**Computed density, volume per atom and band gap of crystals that contain titanium**

The table below lists 10 crystals that contain titanium with their density, volume per atom and band gap. All of these values come from r2SCAN+rVV10 calculations run in the unnamed code. Calculations like these do not tell us whether all of these crystals can be made, and some exist only on paper.

```
crystal,structure,density (g/cm³),volume per atom (Å³),band gap (eV)
TiAlCoRu,F-43m,7.585,12.9,0.16
Ti4ZnPbN2,P-6m2,7.353,13.9,0.00
BaTi2PbO6,Pmm2,7.072,12.6,2.22
ThZrTiO6,Cm,6.290,13.7,3.70
Ba2CaTi4PbO12,Fmm2,6.080,12.4,2.61
Ti3Te4,R-3m,6.011,25.8,0.00
TiMoTe2S2,P3m1,5.720,22.4,0.00
TiMoTeSeS2,P3m1,5.446,21.1,0.00
SrTiO3,I4/mcm,5.154,11.8,2.33
TiMoSe2S2,P3m1,5.064,20.0,0.00
```

For the 4 crystals that contain oxygen, the band gap averages 2.71 eV, compared with 0.03 eV for the remaining ones. If you sort by band gap, the volume per atom tends to drop as you go along. It is a tendency, not a strict rule. Not every pair fits. For ThZrTiO6 the band gap is 3.70 eV and for BaTi2PbO6 it is 2.22 eV, so ThZrTiO6 is ahead there. Its volume per atom, however, is larger: 13.7 Å³ for ThZrTiO6, 12.6 Å³ for BaTi2PbO6.